This table lists formation energy, mean nearest-neighbour distance and band gap for 10 crystals that contain sulfur, all calculated with rSCAN in GPAW.

| crystal | structure | formation energy (eV/atom) | mean nearest-neighbour distance (Å) | band gap (eV) |
|---|---|---|---|---|
| CuBSeS | I2_12_12_1 | −0.3131 | 2.067 | 1.85 |
| ZnBeS2 | P3m1 | −1.0781 | 2.167 | 3.58 |
| Be2SeS | P-4m2 | −1.0912 | 2.153 | 2.96 |
| Ga2SeS | Pmn2_1 | −0.6650 | 2.363 | 1.83 |
| MgCdS2 | P3m1 | −1.2447 | 2.475 | 2.45 |
| GeS | rock salt | −0.1713 | 2.690 | 0.00 |
| TlCuS2 | P-4m2 | −0.3452 | 2.375 | 0.00 |
| GeSnS2 | P4/mmm | −0.2419 | 2.804 | 0.00 |
| Ga4TeSeS2 | Pm | −0.5772 | 2.388 | 1.49 |
| CdPbS2 | P3m1 | −0.6055 | 2.610 | 1.41 |

Formation energy and band gap mostly pull in opposite directions in this table. CuBSeS and CdPbS2 don't follow the trend. The formation energy of CuBSeS is −0.3131 eV/atom, that of CdPbS2 −0.6055 eV/atom, yet CuBSeS has the larger band gap: 1.85 eV against 1.41 eV.